Results for crystals of four elements: band gap and effective electron mass

This memo reports the band gap and effective electron mass of 15 crystals of four elements. All values were calculated with PBEsol using VASP.

```
crystal	band gap (eV)	electron mass (mₑ)
YGaIn2N4 (P3m1)	0.430	0.11
CsSr2AsI2 (P-6m2)	0.595	0.26
BeCd4Te3Se2 (Imm2)	0.656	0.08
InTlAg2I4 (I422)	0.749	0.38
ScAl2In3N6 (P3m1)	0.776	0.17
La8Se3S3N4 (Pm)	0.929	0.87
Sc2Cd3SnO8 (Cm)	1.027	0.30
Cs2Pb2I3Br3 (Pmmm)	1.108	0.15
NbCu3S2O2 (Cmm2)	1.208	0.43
Rb2KNaS6 (Cm)	1.298	0.60
K2PdBrCl3 (Amm2)	1.343	0.89
LiHgPO4 (Pnma)	1.569	0.42
ZnCdMo2O8 (P2)	2.252	1.49
Na2Li2I2O (I4/mmm)	3.185	0.30
CaLi2SiO4 (P3_121)	4.821	0.62
```

In general, crystals with a larger band gap also have a larger effective electron mass, although the relation is not strict. The tendency is not followed by Na2Li2I2O and La8Se3S3N4. Here Na2Li2I2O has the larger band gap, 3.185 eV compared with 0.929 eV, while its effective electron mass of 0.30 mₑ is smaller than the value of 0.87 mₑ for La8Se3S3N4. At 1.49 mₑ, the effective electron mass of ZnCdMo2O8 is the largest in this set. That of BeCd4Te3Se2, at 0.08 mₑ, is the smallest.

As is usual for PBEsol, the calculated band gaps tend to be smaller than measured values.